**Crystals of space group P3m1 compared by density, volume per atom and formation energy**

We calculated the density, volume per atom and formation energy of 9 crystals of space group P3m1 with PBEsol, running the calculations in VASP. The table gathers the results. The mean atomic mass in the table is not a result of the calculations. It follows directly from the chemical formula.

| crystal | density (g/cm³) | volume per atom (Å³) | mean atomic mass (u) | formation energy (eV/atom) |
|---|---|---|---|---|
| In3Bi2Sb | 6.645 | 36.82 | 147.4 | 0.02 |
| In2SbAs | 5.640 | 31.38 | 106.6 | -0.10 |
| Cd5HgSe6 | 6.028 | 28.39 | 103.0 | -0.50 |
| Mn3TeSe2 | 5.483 | 22.73 | 75.1 | -0.02 |
| NiCuSn | 8.207 | 16.25 | 80.3 | 0.11 |
| InNiAuPd | 12.491 | 15.85 | 119.2 | 0.10 |
| Ti2Ta2CN | 10.343 | 12.94 | 80.6 | -0.96 |
| Hf2Si6GeC7 | 5.634 | 12.57 | 42.6 | -0.07 |
| ZrVN2 | 6.987 | 10.11 | 42.5 | -1.50 |

A crystal with a higher mean atomic mass will, more often than not, also have a larger volume per atom. InNiAuPd and Cd5HgSe6 run against this tendency. InNiAuPd has the higher mean atomic mass of the two (119.2 u and 103.0 u), while its volume per atom is smaller (15.85 Å³ and 28.39 Å³). The 3 crystals that contain indium have a mean volume per atom of 28.02 Å³. For the others the mean is 17.16 Å³. For volume per atom, the table runs from 10.11 Å³ for ZrVN2 up to 36.82 Å³ for In3Bi2Sb.

Calculations like these do not tell us whether all of these crystals can actually be made. Some of them exist only on paper.